Each row of the table is one of 7 crystals that contain aluminium, and the columns give the onset of strong absorption, median optical transition energy, reflectance at 589 nm and extinction coefficient at 193 nm. These numbers were not measured but calculated, with r2SCAN (shifted to the PBE0 gap) in VASP.

| crystal | structure | onset of absorption above 10 per μm (eV) | median optical transition energy (eV) | reflectance at 589 nm (%) | extinction coefficient at 193 nm |
|---|---|---|---|---|---|
| AlN | wurtzite | 7.308 | 11.3 | 10 | 0.0 |
| LaScAl2O6 | P-3m1 | 6.283 | 11.9 | 9 | 0.2 |
| AlCuS2 | R3m | 3.641 | 7.8 | 18 | 1.0 |
| Al6AsN5 | P31m | 5.663 | 9.0 | 15 | 1.1 |
| Al2AsN | Cm | 3.987 | 6.6 | 21 | 2.3 |
| Al6As5N | P31m | 3.998 | 5.9 | 24 | 2.9 |
| AlAs | wurtzite | 4.195 | 5.8 | 23 | 3.3 |

Among these crystals, the extinction coefficient at 193 nm is highest for AlAs, where it reaches 3.3. It is lowest for AlN, at 0.0. In this table, a higher extinction coefficient at 193 nm mostly comes with a lower median optical transition energy. We should read this as a tendency, since not every pair of crystals follows it.

One exception is given by LaScAl2O6 and AlN, with values of extinction coefficient at 193 nm of 0.2 and 0.0 and values of median optical transition energy of 11.9 eV and 11.3 eV. Here the crystal with the higher extinction coefficient at 193 nm, LaScAl2O6, has the higher median optical transition energy. On average, the extinction coefficient at 193 nm is 2.4 for the 4 crystals that contain arsenic and 0.4 for all the others.